A table of band gaps for crystals that contain oxygen

The table lists the band gaps of 8 crystals that contain oxygen, calculated with PBE in GPAW. The calculations used crystal structures that had been relaxed beforehand with r2SCAN. The column for mean atomic mass follows from the formula of each crystal and does not depend on the calculations.

```
crystal             band gap (eV)  mean atomic mass (u)
K3Nb3B2O12 (P-62m)           2.14                 30.48
TaNb3O8 (C222)               0.00                 48.97
ScTaO4 (Cmmm)                2.62                 48.32
Bi2O3 (P-42_1c)              1.65                 93.19
Sr2ZrSnO6 (Fm-3m)            4.23                 48.12
ZrHf3O8 (P2/m)               3.78                 62.89
Hf2TiO6 (P-3m1)              1.88                 55.65
Nb2O5 (P2/m)                 1.69                 37.97
```

Among these crystals, the band gap is largest for Sr2ZrSnO6 (4.23 eV) and smallest for TaNb3O8 (0.00 eV). The mean atomic mass does not follow the band gap in any clear way for these crystals. For the 3 crystals that contain niobium, the mean band gap comes to 1.28 eV. The remaining crystals have a mean of 2.83 eV.